Listed below are 7 films with (110) faces that contain tantalum with their surface energy and mean nearest-neighbour distance. All values were calculated with PET-OMat-S in UPET 0.3.1.

```
crystal        crystal structure    film  surface energy (J/m²)  mean nearest-neighbour distance (Å)
Ta(110)                      bcc  13.9 Å                   2.22                                2.811
TiTaRu2(110)              P4/mmm   8.8 Å                   2.23                                2.636
TiTaCoRu(110)               P4mm   6.5 Å                   2.10                                2.585
TaAs(110)                 I4_1md   3.6 Å                   1.69                                2.583
Ta2CoRu(110)              P4/mmm   8.5 Å                   2.03                                2.527
TiTaSi4(110)                F222   4.2 Å                   1.75                                2.496
TiTaO4(110)               I4_1md   4.8 Å                   0.97                                1.898
```

Of all crystals listed, Ta(110) has the largest mean nearest-neighbour distance, at 2.811 Å, and TiTaO4(110) the smallest, at 1.898 Å. Where the mean nearest-neighbour distance is larger, the surface energy is mostly higher too. Against this tendency, Ta(110) has a larger mean nearest-neighbour distance than TiTaRu2(110) (2.811 Å against 2.636 Å) and still a lower surface energy (2.22 J/m² against 2.23 J/m²).